**Crystals of space group Pmm2 that contain lead compared by mean nearest-neighbour distance, formation energy and density**

The table below gives the calculated mean nearest-neighbour distance, formation energy and density of 13 crystals of space group Pmm2 that contain lead, obtained with PBEsol in VASP. The mean atomic mass is not a calculated result but follows from the formula.

| crystal | mean atomic mass (u) | mean nearest-neighbour distance (Å) | formation energy (eV/atom) | density (g/cm³) |
|---|---|---|---|---|
| SrHf2PbO6 | 74.8 | 2.1350 | -3.0653 | 8.935 |
| SrTi2PbO6 | 48.7 | 2.0279 | -2.8481 | 6.663 |
| CaTi2PbO6 | 43.9 | 1.9651 | -2.8263 | 5.805 |
| BaTi2PbO6 | 53.6 | 2.0429 | -2.8163 | 7.037 |
| ZrTi2Pb3O9 | 63.5 | 2.0209 | -2.4589 | 7.926 |
| ZrNbPb2O6 | 69.5 | 2.1059 | -2.3092 | 8.314 |
| Sc2NbPb4BiO12 | 70.6 | 2.0804 | -2.0227 | 8.353 |
| Cs2Pb2Br3F3 | 97.7 | 2.6993 | -1.8919 | 5.189 |
| VGaPb2O6 | 63.1 | 1.9215 | -1.8275 | 7.986 |
| NbPb2AsO6 | 67.8 | 1.9969 | -1.7069 | 7.815 |
| CaLaSn5Pb | 122.5 | 3.3152 | -0.5330 | 7.649 |
| GaCu6Pb | 82.3 | 2.5450 | 0.0566 | 10.104 |
| GeSn2Pb5 | 168.3 | 2.8253 | 0.2470 | 7.552 |

The values give no clear sign that mean atomic mass and density are connected in this set. The density ranges from 5.189 g/cm³ for Cs2Pb2Br3F3 to 10.104 g/cm³ for GaCu6Pb. The 4 crystals that contain titanium have a mean density of 6.858 g/cm³, against 7.989 g/cm³ for the rest.